# Lattice parameter a, formation energy and density for a set of crystals of space group Cmme that contain molybdenum

All values in the table below are results of calculations with PET-MAD-S 1.6 in UPET 0.3.1. They give the lattice parameter a, formation energy and density of 7 crystals of space group Cmme that contain molybdenum.

```
crystal	a (Å)	formation energy (eV/atom)	density (g/cm³)
TiMo	3.163	-0.0390	7.35
WMoSi4	4.530	-0.3890	8.16
VMoGe4	4.654	-0.0674	8.25
NbMo	3.193	-0.0354	9.28
AgMo	3.162	0.2604	10.22
TaWMo4	3.171	-0.0351	12.84
W2Mo	3.166	-0.0012	16.13
```

The lattice parameter a and the formation energy tend to move in opposite directions across the table. An exception is TaWMo4 compared with TiMo. Although TaWMo4 has the larger lattice parameter a, 3.171 Å against 3.163 Å, its formation energy of −0.0351 eV/atom is higher than the −0.0390 eV/atom of TiMo. With respect to the lattice parameter a, the extremes are VMoGe4 at 4.654 Å and AgMo at 3.162 Å.